Tabulated density, elastic constant C11 and elastic constant C13 of crystals of space group R-3m

For 10 crystals of space group R-3m, the density, elastic constant C11 and elastic constant C13 were calculated with SevenNet-0 in SevenNet. The results are given in the following table.

| crystal | density (g/cm³) | C11 (GPa) | C13 (GPa) |
|---|---|---|---|
| ZrTaCN | 10.4 | 397.2 | 216 |
| NbCrC2 | 7.0 | 379.3 | 189 |
| Nb7Cu6 | 8.7 | 209.2 | 131 |
| YGaN2 | 6.3 | 249.8 | 116 |
| Y3InN4 | 6.3 | 240.0 | 82 |
| Pd3GePb2 | 11.3 | 104.9 | 75 |
| Cd2SeS | 6.3 | 96.7 | 49 |
| SrPbF4 | 5.9 | 98.5 | 45 |
| LiScF4 | 3.1 | 131.2 | 31 |
| KNa4CuSb2 | 3.1 | 34.1 | 10 |

At 216 GPa, the elastic constant C13 of ZrTaCN is the highest in this set. That of KNa4CuSb2, at 10 GPa, is the lowest. As a rule, though not without exceptions, the crystals with the higher elastic constant C11 are also those with the higher elastic constant C13. This does not hold for LiScF4 and Cd2SeS. The elastic constant C11 is 131.2 GPa for LiScF4 and 96.7 GPa for Cd2SeS, whereas the elastic constant C13 is 31 GPa for LiScF4 and 49 GPa for Cd2SeS, so that the elastic constant C13 of LiScF4 is lower. Separating the 3 crystals that contain nitrogen from the rest gives mean elastic constants C13 of 138 GPa and 76 GPa, respectively.